The table lists the mean nearest-neighbour distance and minimum direct gap of 12 crystals of three elements, calculated with PBEsol+D3(BJ) in VASP.

```
crystal          structure  mean nearest-neighbour distance (Å)  minimum direct gap (eV)
MgAl2H8              P-3m1                                1.639                     4.79
CsCdF3    cubic perovskite                                2.403                     4.47
NaAlH4              I4_1/a                                1.745                     4.40
GaAlN2              Pmn2_1                                1.892                     3.02
ZnBeS2               P-4m2                                2.150                     3.02
Ge2N2O                Imm2                                1.812                     3.00
MgZnO2                 R3m                                1.956                     1.65
Zn5TeSe4             I-4m2                                2.441                     1.10
AlGa2As3              Imm2                                2.430                     1.09
GaAlSb2              P-4m2                                2.629                     0.61
Al2BAs3               P3m1                                2.250                     0.46
Cd5TeSe4             I-4m2                                2.631                     0.43
```

Crystals with a larger mean nearest-neighbour distance tend to have a smaller minimum direct gap. One counterexample is CsCdF3, whose mean nearest-neighbour distance of 2.403 Å is larger than that of Ge2N2O (1.812 Å), although its minimum direct gap, 4.47 eV, is larger than the 3.00 eV of Ge2N2O. With 2.403 Å and 2.441 Å, CsCdF3 and Zn5TeSe4 are nearly matched in mean nearest-neighbour distance. In minimum direct gap, however, they differ clearly: 4.47 eV for CsCdF3 and 1.10 eV for Zn5TeSe4. Among these crystals, the mean nearest-neighbour distance is largest for Cd5TeSe4 and smallest for MgAl2H8, at 2.631 Å and 1.639 Å respectively.